This table collects 10 crystals of space group P-62m together with their mean nearest-neighbour distance, density and formation energy. The values come from calculations with PBEsol, run in the unnamed plane-wave code.

```
crystal  mean nearest-neighbour distance (Å)  density (g/cm³)  formation energy (eV/atom)
NaSrP                                   2.99             3.17                     -0.8221
ThGaIr                                  2.78            13.67                     -0.9008
TiPdGe                                  2.55             8.24                     -0.7548
Ti5Ta                                   2.87             6.87                      0.0582
Ti5V                                    2.77             4.99                      0.0748
Ti5Nb                                   2.87             5.43                      0.0593
TiTlNi                                  2.64            10.82                     -0.0917
Fe6Ge2B                                 2.25             8.25                     -0.2340
NbVN2                                   2.13             7.45                     -1.2983
ScTa5                                   2.91            14.13                      0.3071
```

The highest density belongs to ScTa5 (14.13 g/cm³), and the lowest to NaSrP (3.17 g/cm³). If you compare the mean nearest-neighbour distance with the density, no clear pattern shows up in this table. For Ti5V 4.99 g/cm³, Ti5Nb 5.43 g/cm³, Ti5Ta 6.87 g/cm³, where one element moves down its group and the rest stays the same, the density grows from each crystal to the next. ThGaIr and Ti5V are close in mean nearest-neighbour distance, 2.78 Å against 2.77 Å, yet they differ clearly in density, 13.67 g/cm³ against 4.99 g/cm³.